What follows is a table of band gaps for 15 crystals of space group Cm, computed with GPAW at the PBE0@PBE level. Structural relaxation was done in a separate, earlier step with r2SCAN+D3(BJ), and the values here were computed on the resulting structures. The mean atomic mass is included for reference and comes from the formula, not from the calculations.

```
crystal      mean atomic mass (u)  band gap (eV)
Bi3SbTe4S2                    132            1.2
Sb2Te2S                       106            1.3
In2TeSe                       109            1.4
Ga5InTe6                      102            1.5
GaIn5Te3Se3                   105            1.6
In6Se5S                        93            1.7
In6TeSe2S3                     89            1.9
MgSn5O6                        59            1.9
AlB4As2N3                      26            1.9
ZrHf2Se4S2                     92            2.0
WMoSe2S2                       84            2.1
AlB4P2N3                       17            2.1
Zr2Hf3SeS9                     72            2.4
Ga4In2SeS5                     62            2.5
Ga4SeS3                        57            2.9
```

The mean atomic masses and band gaps in the table broadly move in opposite directions, so that a crystal with a higher mean atomic mass usually has a smaller band gap. Set against AlB4As2N3, Zr2Hf3SeS9 breaks the pattern: with 72 u its mean atomic mass is higher than the 26 u of AlB4As2N3, but with 2.4 eV its band gap is larger than the 1.9 eV of AlB4As2N3. Another case of this kind involves WMoSe2S2 and MgSn5O6. With 84 u, the mean atomic mass of WMoSe2S2 is higher than the 59 u found for MgSn5O6, and yet the band gap of WMoSe2S2 (2.1 eV) is larger than that of MgSn5O6 (1.9 eV). The mean band gap is 1.5 eV among the 6 crystals that contain tellurium and 2.2 eV among the rest. Among the crystals listed, the largest band gap belongs to Ga4SeS3 (2.9 eV) and the smallest band gap to Bi3SbTe4S2 (1.2 eV).